The table lists the volume per atom, density and band gap of 9 crystals of space group C2 that contain hydrogen, as calculated with PBEsol in GPAW.

| crystal | volume per atom (Å³) | density (g/cm³) | band gap (eV) |
|---|---|---|---|
| LiAg3Sn2H4 | 14.1 | 6.728 | 0.0 |
| Li3AgPt2H4 | 10.1 | 8.562 | 0.0 |
| LiAg3Pt2H4 | 11.1 | 10.842 | 0.0 |
| Cu6HS2Cl | 13.9 | 5.777 | 0.4 |
| BaLaBiH8 | 13.7 | 5.452 | 0.8 |
| K6HS2Cl | 37.2 | 1.497 | 2.2 |
| Na6HS2Cl | 25.4 | 1.557 | 2.6 |
| Li6HS2Br | 17.4 | 1.782 | 3.1 |
| Li6HS2Cl | 17.0 | 1.388 | 3.1 |

- Among the crystals listed, LiAg3Pt2H4 has the highest density, at 10.842 g/cm³, and Li6HS2Cl the lowest, at 1.388 g/cm³.
- The band gap is mostly smaller where the density is higher.
- Against this trend, the band gap of Li6HS2Br (3.1 eV) is larger than that of K6HS2Cl (2.2 eV), even though the density of Li6HS2Br (1.782 g/cm³) is higher than that of K6HS2Cl (1.497 g/cm³).

The band gaps given by PBEsol are, as a rule, smaller than the measured values.